The following table summarises the density, bulk modulus and transverse speed of sound of 7 crystals of three elements, each calculated with SevenNet-0+D3(BJ) as implemented in SevenNet 0.13.0.

```
crystal          structure  density (g/cm³)  bulk modulus (GPa)  transverse speed of sound (km/s)
Ru4SiGe3                R3              9.9                 152                               2.0
TaCuO3                R-3c              8.7                 218                               2.6
GaInN2                P3m1              6.5                 153                               3.1
SnSiO4                Pmmm              5.7                 226                               4.4
CuInS2                Ama2              4.8                  66                               1.8
CsSnI3    cubic perovskite              4.5                  16                               1.3
Zr2N2O              I4/mmm              4.2                 132                               2.4
```

The bulk modulus is highest for SnSiO4 (226 GPa) and lowest for CsSnI3 (16 GPa). Looking down the table, one sees that the bulk modulus mostly follows the transverse speed of sound: crystals with a higher transverse speed of sound usually have a higher bulk modulus. The trend does not hold for GaInN2 and TaCuO3. Although GaInN2 has the higher transverse speed of sound of the two (3.1 km/s against 2.6 km/s), its bulk modulus is lower than that of TaCuO3 (153 GPa against 218 GPa). The 3 crystals that contain oxygen have a mean bulk modulus of 192 GPa, compared with 97 GPa for the remaining crystals.